12 point defects in crystals that contain selenium. Columns: maximum gap near the Fermi level, defect formation energy and maximum shift of a host atom. Values calculated with PBE+D3(BJ), run in the unnamed plane-wave code.

```
crystal      crystal structure                                                                          defect  max. gap near the Fermi level (eV)  defect formation energy (eV)  max. shift of a host atom (Å)
WSeS                      P3m1                                       S vacancy (site 4 of 4), cell of 35 atoms                               0.370                         3.640                           0.04
AlInSe2                     Cm                               Al-on-In antisite (site 1 of 3), cell of 36 atoms                               1.188                        -0.394                           0.26
Ga8Se5S3                  P3m1                                               Ga interstitial, cell of 49 atoms                               1.031                         1.664                           0.29
Zr2Sn2Se5S3                 Cm                                S-on-Se antisite (site 1 of 5), cell of 24 atoms                               0.396                        -0.287                           0.03
Ga3InTeSe3                P3m1  Ga-on-In antisite, −0.75% biaxial strain in the (0001) plane, cell of 32 atoms                               0.516                        -0.236                           0.17
InSe                  P6_3/mmc      O interstitial, −4.5% biaxial strain in the (0001) plane, cell of 33 atoms                               0.884                        -0.157                           0.86
HfSeS                     P3m1          Hf vacancy, +1.5% biaxial strain in the (0001) plane, cell of 26 atoms                               1.157                         7.098                           0.97
GaInSeS                   P3m1                               Se-on-S antisite (next to 3 In), cell of 32 atoms                               0.515                         0.322                           0.03
Al2TeSe                    R3m                                               Al interstitial, cell of 53 atoms                               0.691                         1.604                           1.65
SiSe2                     Ibam                                                    Si vacancy, cell of 35 atoms                               1.248                         2.389                           0.75
Zr3Se4S2                 P-3m1                              Se-on-Zr antisite (next to 6 Se), cell of 36 atoms                               0.285                         4.850                           0.04
Bi2Se3                    Pnma                                                F interstitial, cell of 41 atoms                               0.945                        -2.029                           0.20
```

Where the maximum gap near the Fermi level is larger, the maximum shift of a host atom is mostly larger too. Counterexample: maximum gap near the Fermi level of the Al-on-In antisite in AlInSe2 is larger than that of the Al interstitial in Al2TeSe (1.188 eV, 0.691 eV), yet the maximum shift of a host atom of the Al-on-In antisite in AlInSe2 is smaller (0.26 Å, 1.65 Å). The Si vacancy in SiSe2 has the largest maximum gap near the Fermi level in the table, 1.248 eV. The Se-on-Zr antisite in Zr3Se4S2 has the smallest, 0.285 eV. The defects are neutral. Their energies refer to atoms exchanged with the pure elements.